For this comparison I took 11 point defects in crystals that contain germanium and calculated their maximum shift of a host atom, defect formation energy and outward shift of the neighbours with MACE-MPA-0+D3(BJ), using MACE.

```
crystal,crystal structure,defect,max. shift of a host atom (Å),defect formation energy (eV),mean outward shift of neighbours (Å)
Si2GeSnO8,Cmmm,"Ge-on-Si antisite, cell of 24 atoms",0.10,2.82,0.08
BaSrZrGeO6,F-43m,"Sr-on-Ba antisite, cell of 40 atoms",0.04,-0.37,-0.04
CdGeH2O4,Pm,"Cd vacancy, cell of 31 atoms",0.46,3.94,-0.11
SiGeO4,P-42_1m,"Si-on-Ge antisite, cell of 24 atoms",0.09,-2.88,-0.07
Si2GeN4,Cc,"Ge-on-Si antisite (site 2 of 2), cell of 28 atoms",0.10,2.35,0.09
HfGeSn2O8,Pm,"O vacancy (site 2 of 8), cell of 23 atoms",0.23,4.29,0.06
ZrGeSn2O8,I-4,"Sn vacancy (4-fold site), cell of 23 atoms",0.67,10.64,0.09
SiGe3O8,P2,"Si-on-Ge antisite (site 3 of 3), cell of 24 atoms",0.09,-2.91,-0.08
Mg2Ge,antifluorite,"Ge-on-Mg antisite, cell of 24 atoms",0.01,1.01,0.00
Ti2Pt2SiGe,R3m,"Ti-on-Pt antisite (next to 1 Ge, 3 Si and 4 Ti), cell of 24 atoms",0.02,3.56,-0.01
Ge3N4,P6_3/m,"N vacancy (site 1 of 2), cell of 27 atoms",0.18,2.19,-0.13
```

The maximum shift of a host atom and the defect formation energy largely move in step: the larger the one, the higher the other, as a rule. The Si-on-Ge antisite in SiGe3O8 and the Ge-on-Mg antisite in Mg2Ge break the pattern. With 0.09 Å, the Si-on-Ge antisite in SiGe3O8 has the larger maximum shift of a host atom (against 0.01 Å for the Ge-on-Mg antisite in Mg2Ge), while its defect formation energy of -2.91 eV is lower than the 1.01 eV of the Ge-on-Mg antisite in Mg2Ge.

The defects carry no charge, and their energies refer to atoms exchanged with the pure elements.